The change in volume per atom and distance to the site's neighbours of point defects in crystals that contain iridium

For 9 point defects in crystals that contain iridium, the change in volume per atom and distance to the site's neighbours were calculated with PBEsol in VASP 6.6.1. The values are collected in the following table.

| crystal | crystal structure | defect | change in volume (%) | mean distance to neighbours (Å) |
|---|---|---|---|---|
| Ir2Se3 | Pbcn | 6.25% Co | -0.739 | 2.42 |
| BaIr2P2 | I4/mmm | 25% As | 2.018 | 2.50 |
| Ni2PtIrSi4 | Pm | 6.25% As | 0.836 | 2.55 |
| IrSb3 | Im-3 | Ru-doped, cell of 32 atoms | -0.040 | 2.59 |
| YAlIr | Imma | 25% Zn | -0.610 | 2.67 |
| Ir | fcc | 3.7% Co | -0.887 | 2.69 |
| PtIrMo6 | Pm-3 | Au-doped, cell of 32 atoms | 0.396 | 2.79 |
| AlCuIr | Pmmm | Ag-doped, cell of 24 atoms | 1.475 | 2.82 |
| YIr2Si2 | P4/nmm | Zr-doped, cell of 30 atoms | -0.814 | 3.13 |

The largest distance to the site's neighbours in the table belongs to Zr-doped YIr2Si2 (3.13 Å), the smallest to Ir2Se3 with 6.25% Co (2.42 Å). Here the distance to the site's neighbours varies without clear regard to the change in volume per atom.